### Crystals with the rock-salt structure that contain selenium: lattice parameters a

This table contains calculated lattice parameters a for 7 crystals with the rock-salt structure that contain selenium. Method: PBE+D3. Program: CP2K 2026.2. The mean atomic mass is not a calculated result. It follows from the chemical formula.

```
crystal	mean atomic mass (u)	a (Å)
LuSe	127.0	5.60
LaSe	108.9	6.07
BaSe	108.2	6.66
CdSe	95.7	5.69
SrSe	83.3	6.26
CaSe	59.5	5.93
MgSe	51.6	5.47
```

No clear relation between lattice parameter a and mean atomic mass is seen in this table. MgSe has the smallest lattice parameter a in the table, at 5.47 Å. The largest lattice parameter a, 6.66 Å, is found for BaSe. Along the series MgSe 5.47 Å, CaSe 5.93 Å, SrSe 6.26 Å, BaSe 6.66 Å, the lattice parameter a increases at each step down the group.